Calculated effective electron mass and mean nearest-neighbour distance across crystals that contain sulfur

Listed below are 9 crystals that contain sulfur, each with its effective electron mass and mean nearest-neighbour distance as calculated with r2SCAN in VASP 6.6.1.

```
crystal,electron mass (mₑ),mean nearest-neighbour distance (Å)
LuYS3 (R32),0.915,2.680
Sc2Ge2Te3S2 (Cm),0.600,2.621
Cd4Se3S (P-43m),0.105,2.599
Mg3TeSeS (P3m1),0.254,2.562
HfS2 (Pca2_1),0.826,2.519
Zr2TeS3 (C2),0.928,2.469
ZnCd3SeS3 (Pm),0.148,2.455
Zn4SeS3 (Pm),0.182,2.345
TiSnS4 (I-4),0.683,2.297
```

Across the table, the mean nearest-neighbour distance is largest for LuYS3 (2.680 Å) and smallest for TiSnS4 (2.297 Å). Within this set, knowing the effective electron mass gives no clear indication of the mean nearest-neighbour distance.